**Crystals that contain selenium with their calculated density of states at the Fermi level and density of states near the Fermi level**

Below are 9 crystals that contain selenium with their density of states at the Fermi level and density of states near the Fermi level. The values come from r2SCAN+rVV10 calculations run in VASP. The crystal structures were relaxed beforehand with PBE+D3(BJ).

| crystal | structure | DOS at the Fermi level (states/eV per atom) | DOS within 0.2 eV of the Fermi level (states/eV per atom) |
|---|---|---|---|
| MoSnSe2S2 | P3m1 | 0.217 | 0.2 |
| PtSe2 | CdI2 type | 0.210 | 0.2 |
| TiSeS | P-3m1 | 0.173 | 0.2 |
| TaMoSe2S2 | P3m1 | 0.466 | 0.4 |
| NbMoSe2S2 | P3m1 | 0.474 | 0.5 |
| ReMoSe2S2 | P3m1 | 0.506 | 0.5 |
| ReWSe2S2 | P3m1 | 0.523 | 0.5 |
| HfReSe2S2 | P3m1 | 0.556 | 0.5 |
| Re2TeSe3 | P3m1 | 0.659 | 0.6 |

At one end of the density of states at the Fermi level column stands Re2TeSe3 with 0.659 states/eV per atom. At the other end stands TiSeS with 0.173 states/eV per atom. In most pairs of crystals, the one with the higher density of states at the Fermi level also has the higher density of states near the Fermi level.